For 20 crystals that contain carbon, the formation energy and mean nearest-neighbour distance were calculated with r2SCAN using VASP, and the results are given below.

| crystal | structure | formation energy (eV/atom) | mean nearest-neighbour distance (Å) |
|---|---|---|---|
| Ca3Zr3In2C2 | P-4m2 | -0.3950 | 2.5357 |
| HfTaAlC | P-3m1 | -0.7189 | 2.3777 |
| Sc5MnAl2C2 | I4/mmm | -0.6120 | 2.3634 |
| NbWSiC | R3m | -0.1436 | 2.2697 |
| Hf3CN2 | Immm | -1.7880 | 2.2648 |
| HfGeSnC | R3m | 0.4390 | 2.2581 |
| Hf3Nb5C8 | Amm2 | -0.8906 | 2.2515 |
| Hf5PCN3 | Cm | -1.5448 | 2.2462 |
| Hf3Nb5C5N3 | Amm2 | -1.1636 | 2.2248 |
| TaNbCN | P4/mmm | -0.8939 | 2.2155 |
| Zr2V2C3N | R-3m | -0.8408 | 2.1951 |
| Ge2PbC | P-6m2 | 0.6319 | 2.1897 |
| Ge2SnC | P-6m2 | 0.4631 | 2.1694 |
| TaSiSnC | Pmm2 | 0.5413 | 2.1347 |
| Si8Ge5C3 | Pm | 0.4780 | 2.1152 |
| Zr2Al3C4 | P6_3/mmc | -0.6748 | 2.1078 |
| TaRuC2 | P-6 | 0.3489 | 2.0953 |
| VWCN | R3m | -0.4270 | 2.0653 |
| AlNi3C | Pm-3m | -0.2068 | 2.0250 |
| SrCaC2O6 | Pmc2_1 | -2.4730 | 1.5236 |

Comparing mean nearest-neighbour distance with formation energy for these crystals gave no clear tendency in either direction. The highest formation energy was found for Ge2PbC, at 0.6319 eV/atom. The lowest formation energy belonged to SrCaC2O6, at -2.4730 eV/atom.